Listed below are 14 point defects in crystals that contain cadmium, each with its outward shift of the neighbours and maximum shift of a host atom, all calculated with Stillinger-Weber as implemented in LAMMPS.

```
crystal      crystal structure                                                       defect  mean outward shift of neighbours (Å)  max. shift of a host atom (Å)
Zn2CdHg3Te6               P3m1                   Zn vacancy (site 2 of 2), cell of 35 atoms                                  -0.3                          1.067
Cd6Se5S                   P3m1                   Cd vacancy (site 6 of 6), cell of 35 atoms                                  -0.5                          0.534
CdZnS2                    P3m1                   Cd vacancy (site 2 of 3), cell of 35 atoms                                  -0.5                          0.487
Cd2TeS                   P-4m2                           S-on-Te antisite, cell of 32 atoms                                  -0.2                          0.180
ZnCd5Te3Se3                 Cm  Se-on-Te antisite (next to 3 Cd and 1 Zn), cell of 36 atoms                                  -0.1                          0.155
ZnCd3Te2Se2               P3m1  Te-on-Se antisite (next to 3 Cd and 1 Zn), cell of 32 atoms                                   0.1                          0.120
ZnCd3Se4                 P-43m                          Zn-on-Cd antisite, cell of 32 atoms                                  -0.1                          0.112
ZnCdSeS                   P3m1   Cd-on-Zn antisite (next to 1 S and 3 Se), cell of 32 atoms                                   0.1                          0.105
ZnCd6S7                     R3                    S vacancy (site 1 of 3), cell of 27 atoms                                   0.0                          0.100
ZnCd2S3                 Cmc2_1                   Cd vacancy (site 2 of 2), cell of 23 atoms                                   0.0                          0.062
Cd3SeS2                   Imm2                           S-on-Se antisite, cell of 30 atoms                                  -0.1                          0.059
Zn3Cd2Te2S3                R3m                    S vacancy (site 2 of 3), cell of 29 atoms                                   0.0                          0.015
HgCdTe2                  P-4m2                          Hg-on-Cd antisite, cell of 32 atoms                                   0.0                          0.006
Cd5HgS6                   P3m1                    S vacancy (site 2 of 6), cell of 35 atoms                                   0.0                          0.002
```

Of the crystals listed, the Zn vacancy in Zn2CdHg3Te6 has the largest maximum shift of a host atom, at 1.067 Å, and the S vacancy in Cd5HgS6 the smallest maximum shift of a host atom, at 0.002 Å. As a rule, though with some exceptions, the crystals with a larger outward shift of the neighbours are those with a smaller maximum shift of a host atom. The Te-on-Se antisite in ZnCd3Te2Se2 departs from this trend. Its outward shift of the neighbours is larger than that of the S-on-Se antisite in Cd3SeS2 (0.1 Å against -0.1 Å), yet its maximum shift of a host atom is larger (0.120 Å against 0.059 Å).